Calculated minimum direct gap and volume per atom for crystals that contain zinc

For 8 crystals that contain zinc, we calculated the minimum direct gap and volume per atom with PW91+U in VASP, and the results are collected below. Unlike the other columns, the mean atomic mass comes straight from the formula rather than from the calculations.

| crystal | structure | mean atomic mass (u) | minimum direct gap (eV) | volume per atom (Å³) |
|---|---|---|---|---|
| CaZnAsI | R3m | 77 | 1.2 | 30.9 |
| CaZnPI | R3m | 66 | 1.9 | 28.4 |
| CaZnIN | R3m | 62 | 0.3 | 19.6 |
| ZnCdSn2O6 | R3 | 51 | 1.3 | 12.4 |
| MgZnSeS | Pmm2 | 50 | 2.1 | 23.1 |
| SrZnSn2O6 | R3 | 49 | 2.0 | 13.1 |
| Zn3NCl3 | Pm-3m | 45 | 0.9 | 16.0 |
| MgZnSn2O6 | R3 | 42 | 2.3 | 11.6 |

The volume per atom is largest for CaZnAsI and smallest for MgZnSn2O6, at 30.9 Å³ and 11.6 Å³ respectively. A higher mean atomic mass tends to go with a larger volume per atom, although not in every case. One exception is ZnCdSn2O6 against Zn3NCl3: ZnCdSn2O6 has the higher mean atomic mass (51 u against 45 u), yet its volume per atom is smaller, at 12.4 Å³ compared with 16.0 Å³.